**Crystals that contain bismuth: minimum direct gap and formation energy**

For 10 crystals that contain bismuth I computed the minimum direct gap and formation energy using r2SCAN as implemented in GPAW 26.7.0. The values are collected below. I did not calculate the mean atomic mass. It comes from the chemical formula alone.

```
crystal	structure	minimum direct gap (eV)	formation energy (eV/atom)	mean atomic mass (u)
Cd4Bi6ICl	C2	0.80	-0.23	155.49
InBi3Te5Se	Cm	0.96	-0.31	145.87
Sc3Ge2BiTe8	Pm	0.44	-0.55	107.85
In2BiSe4	P4/nnc	2.03	-0.61	107.79
AgHgBiS3	Cc	1.66	-0.29	102.27
Ca4Bi2O	I4/mmm	1.50	-1.72	84.90
CuBiS2	I-42d	0.45	-0.25	84.16
ScBiO3	R3c	3.69	-2.54	60.39
Na2BiSbO6	R3	2.36	-1.55	47.27
YAl2BiO6	P-3m1	2.86	-2.78	44.78
```

- The largest minimum direct gap here belongs to ScBiO3, at 3.69 eV. At the other end is Sc3Ge2BiTe8, with 0.44 eV.
- As a rule, a higher formation energy goes with a smaller minimum direct gap in this table.
- Compare Cd4Bi6ICl with Sc3Ge2BiTe8: the first has the higher formation energy (-0.23 eV/atom against -0.55 eV/atom) and still the larger minimum direct gap (0.80 eV against 0.44 eV).
- The 4 crystals that contain oxygen have a mean minimum direct gap of 2.60 eV, the others one of 1.06 eV.